### Calculated work function and density of states near the Fermi level for films with (110) faces

This table collects calculated values for 7 films with (110) faces. The properties shown are work function and density of states near the Fermi level, and every value comes from RPBE calculations in PySCF. The crystal structures used here were relaxed beforehand with a different method, PBEsol.

```
crystal    crystal structure                     film  work function (eV)  DOS within 0.2 eV of the Fermi level (states/eV per atom)
W(110)                   bcc                   13.4 Å                 4.8                                                      0.608
Ta(110)                  bcc                   13.9 Å                 4.8                                                      1.226
TaNb(110)          CsCl type                    9.3 Å                 4.7                                                      1.246
Sn(110)             I4_1/amd                    8.2 Å                 4.3                                                      0.627
LiPb(110)                  –  10 Å, Pb at the surface                 4.2                                                      0.459
Li(110)                    –  10 Å, Li at the surface                 3.5                                                      0.487
La(110)                  fcc                   10.9 Å                 2.7                                                      1.389
```

The crystal with the highest density of states near the Fermi level is La(110) (1.389 states/eV per atom), and the one with the lowest density of states near the Fermi level is LiPb(110) (0.459 states/eV per atom). Sorting the crystals by density of states near the Fermi level does not bring any order into the work function. In this table, the two properties are not clearly related.